## Computed density, volume per atom and lattice parameter b of crystals of space group Cmme

The table below lists the density, volume per atom and lattice parameter b of 10 crystals of space group Cmme, all calculated with EAM in LAMMPS 22 Jul 2025.

```
crystal  density (g/cm³)  volume per atom (Å³)  b (Å)
AuPt                19.8                  16.4   4.78
AgW                 14.2                  17.0   4.58
TiW                 11.5                  16.7   4.58
TiMo                 7.2                  16.5   4.57
TaW                 18.0                  16.8   4.56
TaWMo4              12.9                  16.0   4.49
W2Mo                16.2                  15.8   4.47
FeMo                 9.1                  13.9   4.30
FeCo                 8.4                  11.4   4.01
Fe2Ni                8.3                  11.4   3.91
```

Crystals with a larger volume per atom mostly have a larger lattice parameter b as well, although the trend is not strict. The tendency does not hold for TaW and AuPt. Although the volume per atom of TaW is larger (16.8 Å³ against 16.4 Å³), its lattice parameter b is smaller than that of AuPt (4.56 Å against 4.78 Å). Splitting the table helps here: the 3 crystals that contain iron reach a mean volume per atom of 12.2 Å³, and the remaining ones 16.5 Å³.